Maximum atomic spin moment and electron affinity for films with (11-20) faces

Listed here are 10 films with (11-20) faces with their maximum atomic spin moment and electron affinity. All values were calculated with PBE in GPAW 26.7.0.

<table>
<tr><th>crystal</th><th>crystal structure</th><th>film</th><th>max. spin moment of an atom (μB)</th><th>electron affinity (eV)</th></tr>
<tr><td>TiInAs2(11-20)</td><td>P3m1</td><td>6.3 Å</td><td>0.4</td><td>4.770</td></tr>
<tr><td>LiMnS2(11-20)</td><td>R-3m</td><td>7.0 Å</td><td>3.9</td><td>4.665</td></tr>
<tr><td>CrCuAsBr(11-20)</td><td>R3m</td><td>7.4 Å</td><td>3.0</td><td>4.445</td></tr>
<tr><td>MnCdS2(11-20)</td><td>R3m</td><td>6.1 Å</td><td>4.2</td><td>4.401</td></tr>
<tr><td>MnCdTe2(11-20)</td><td>R3m</td><td>9.2 Å</td><td>4.2</td><td>4.237</td></tr>
<tr><td>NaCrSe2(11-20)</td><td>R-3m</td><td>7.6 Å</td><td>2.9</td><td>4.081</td></tr>
<tr><td>MnCdPI(11-20)</td><td>P3m1</td><td>3.9 Å</td><td>4.1</td><td>4.069</td></tr>
<tr><td>CrAuO2(11-20)</td><td>R-3m</td><td>9.1 Å</td><td>2.7</td><td>4.016</td></tr>
<tr><td>MnZnSO(11-20)</td><td>P3m1</td><td>7.3 Å</td><td>4.3</td><td>3.787</td></tr>
<tr><td>KTiS2(11-20)</td><td>R-3m</td><td>5.5 Å</td><td>0.5</td><td>3.075</td></tr>
</table>

At 4.3 μB, the maximum atomic spin moment of MnZnSO(11-20) is the largest in the table, while TiInAs2(11-20) has the smallest, 0.4 μB. The maximum atomic spin moment and the electron affinity show no clear relation in this table.